The table lists the electron affinity, ionisation energy, surface energy relative to the bulk and H2 and minimum direct gap of 8 films with (001) faces, as calculated with PBEsol in VASP 6.6.1.

| crystal | crystal structure | film | electron affinity (eV) | ionisation energy (eV) | surface energy against bulk and H2 (J/m²) | minimum direct gap (eV) |
|---|---|---|---|---|---|---|
| Si(001) | diamond | 12.2 Å, H-capped | 4.0 | 4.941 | 0.491 | 0.98 |
| Ge(001) | diamond | 7.1 Å, H-capped | 3.5 | 4.930 | 0.543 | 1.44 |
| GeSn(001) | Pmma | 6.2 Å, H-capped | 4.3 | 4.904 | 0.770 | 0.65 |
| Ge3Sn(001) | C2/m | 7.2 Å, H-capped | 3.9 | 4.840 | 0.607 | 1.00 |
| SiGe(001) | C2/c | 13.9 Å, H-capped | 3.8 | 4.708 | 0.508 | 0.89 |
| SiGeSn(001) | C2/m | 10.6 Å, H-capped | 3.9 | 4.646 | 0.555 | 0.83 |
| SiGe7(001) | C2/m | 8.0 Å, H-capped | 3.4 | 4.470 | 0.325 | 1.11 |
| SiSn(001) | Pmma | 12.1 Å, H-capped | 4.1 | 4.368 | 0.821 | 0.26 |

With 0.821 J/m², the surface energy relative to the bulk and H2 of SiSn(001) is the highest in the table. That of SiGe7(001), 0.325 J/m², is the lowest. Crystals with a higher surface energy relative to the bulk and H2 tend to have a larger electron affinity as well.

One departure is seen for Ge(001), whose surface energy relative to the bulk and H2 of 0.543 J/m² is higher than the 0.491 J/m² of Si(001), while its electron affinity of 3.5 eV is smaller than the 4.0 eV of Si(001). For the 4 crystals that contain tin, the mean surface energy relative to the bulk and H2 amounts to 0.688 J/m². For all others it is 0.467 J/m².